## Maximum zone-centre phonon frequency without LO shift, band gap and minimum optical phonon frequency of crystals that contain calcium

The table below lists the maximum zone-centre phonon frequency without LO shift, band gap and minimum optical phonon frequency of 15 crystals that contain calcium, which we calculate with WC in SIESTA.

```
crystal           structure  max. phonon at Γ, no LO shift (cm⁻¹)  band gap (eV)  min. optical phonon at Γ (cm⁻¹)
CaCN2                  R-3m                               2058.73            3.6                              255
CaC2                    P-1                               1834.87            1.0                              227
CaSi2             CdI2 type                                433.13            0.0                              185
CaMg2BiP               P3m1                                291.26            0.6                              105
CaGaCuP2              I-4m2                                293.99            0.0                               93
CaIn3            Cu3Au type                                181.68            0.0                               74
CaLiSn                P-6m2                                365.37            0.0                               66
CaCd2As2              P-3m1                                192.57            0.3                               66
Rb2CaH4              I4/mmm                               1166.50            3.2                               60
CaLiGa                P-6m2                                357.13            0.0                               47
CaCuSe2              P4/mmm                                264.58            0.0                              -75
CaTiO3     cubic perovskite                                601.71            1.8                             -111
CaSnO3     cubic perovskite                                753.79            1.1                             -155
CaIn2C2                P2/m                                698.03            0.0                             -158
Ca2ZrSnO6            P4/mmm                                829.67            2.4                             -158
```

In most cases, a larger band gap goes together with a higher maximum zone-centre phonon frequency without LO shift. The tendency does not hold for CaMg2BiP and CaIn2C2. With 0.6 eV against 0.0 eV, CaMg2BiP has the larger band gap, yet its maximum zone-centre phonon frequency without LO shift (291.26 cm⁻¹) is lower than that of CaIn2C2 (698.03 cm⁻¹). A negative value in this table stands for an imaginary phonon frequency, which means the structure is not stable in this form.